For each of 7 films that contain titanium, the following table gives the band gap, ionisation energy and electron affinity as calculated with LDA in VASP. The geometries used here come from an earlier relaxation with r2SCAN.

```
crystal         crystal structure    film  band gap (eV)  ionisation energy (eV)  electron affinity (eV)
Sr2ZrTiO6(100)               I4/m  11.2 Å           2.92                   6.429                    3.51
Sr2TiSnO6(100)               I4/m  11.2 Å           2.67                   6.590                    3.92
SrCaTi2O6(100)              I-42m  10.8 Å           2.49                   6.578                    4.09
TiGeO4(100)               P-42_1m   6.8 Å           2.23                   8.262                    6.03
TiO2(010)                    Pbca  13.8 Å           2.18                   8.046                    5.86
ZrTiO4(100)                  Pmma   9.7 Å           2.13                   6.757                    4.62
TiSiC2(11-20)                P3m1   9.7 Å           0.89                   4.502                    3.61
```

There is a general tendency for the electron affinity to be larger where the ionisation energy is higher. An exception is Sr2ZrTiO6(100): its ionisation energy (6.429 eV) is higher than that of TiSiC2(11-20) (4.502 eV), yet its electron affinity, 3.51 eV, is smaller than that of TiSiC2(11-20) (3.61 eV). Of all entries, TiSiC2(11-20) has the lowest ionisation energy at 4.502 eV, whereas TiGeO4(100) reaches 8.262 eV, the highest ionisation energy listed.